# Computed effective electron mass and band gap of crystals of space group Pm

Here are effective electron mass and band gap for 13 crystals of space group Pm. The calculations used PBEsol and were carried out in VASP. The mean atomic mass is derived from the formula, not from the calculations.

| crystal | electron mass (mₑ) | mean atomic mass (u) | band gap (eV) |
|---|---|---|---|
| YInN2 | 0.15 | 57.9 | 0.981 |
| Mg3CoO4 | 0.41 | 24.5 | 0.655 |
| Ga5In3P8 | 0.13 | 58.8 | 1.049 |
| SiGeSn4N8 | 0.17 | 49.1 | 0.829 |
| Y2GaBN4 | 0.99 | 39.3 | 1.701 |
| Cs2AsPH4O8 | 0.61 | 31.5 | 4.231 |
| ZrHfGeSnO8 | 0.38 | 49.1 | 2.041 |
| Y3Sc2InN6 | 0.24 | 46.3 | 0.498 |
| Zn4Cd4Te5Se3 | 0.06 | 99.1 | 0.533 |
| ScGaInN3 | 0.21 | 45.3 | 1.028 |
| Zr3Si3N8 | 0.91 | 33.6 | 1.887 |
| NaLaZn3CdP4 | 0.31 | 59.4 | 0.514 |
| Mg3Cd5Hg2Se8S2 | 0.06 | 86.6 | 0.360 |

A higher mean atomic mass tends to go with a smaller effective electron mass. Compare Y2GaBN4 with Mg3CoO4. The mean atomic mass of Y2GaBN4, 39.3 u, is higher than the 24.5 u of Mg3CoO4. The effective electron mass of Y2GaBN4, 0.99 mₑ, is larger than the 0.41 mₑ of Mg3CoO4. This goes against the tendency. NaLaZn3CdP4 and SiGeSn4N8 are a further exception. NaLaZn3CdP4 has the higher mean atomic mass, at 59.4 u against 49.1 u. Its effective electron mass is still larger, at 0.31 mₑ against 0.17 mₑ. For the 3 crystals that contain cadmium, the effective electron mass averages 0.14 mₑ. For all others it averages 0.42 mₑ. PBEsol tends to give band gaps below the measured values.